For 12 crystals that contain oxygen, the band gaps were calculated with LDA (VWN), using FLEUR. The results are collected in the table that follows. The atomic positions and cell shapes come from a prior relaxation at the r2SCAN level. Mean atomic masses follow from the chemical formulas and are therefore not computed quantities.

| crystal | structure | band gap (eV) | mean atomic mass (u) |
|---|---|---|---|
| La3NbO7 | Cmcm | 2.915 | 57 |
| LaScAl2O6 | Imm2 | 3.584 | 33 |
| BaSrHfGeO6 | F-43m | 4.199 | 57 |
| ZrTiO4 | I4_1md | 2.282 | 34 |
| Ca4As2O | I4/mmm | 1.104 | 47 |
| Ti2N2O | I4/mmm | 0.534 | 28 |
| GeO2 | Pbcn | 2.033 | 35 |
| ZrO2 | P4_2/nmc | 3.938 | 41 |
| SrCaZr2O6 | P4/mmm | 3.230 | 41 |
| HfTi3O8 | Immm | 1.919 | 38 |
| TiWO4 | Pmmm | 0.000 | 49 |
| NaRhO2 | R-3m | 1.153 | 39 |

The mean atomic mass does not appear to follow the band gap in any recognisable way here. Among these crystals, BaSrHfGeO6 has the largest band gap, at 4.199 eV, and TiWO4 the smallest, at 0.000 eV. Averaged over the 4 crystals that contain titanium, the band gap is 1.184 eV. For the remainder, the average is 2.769 eV.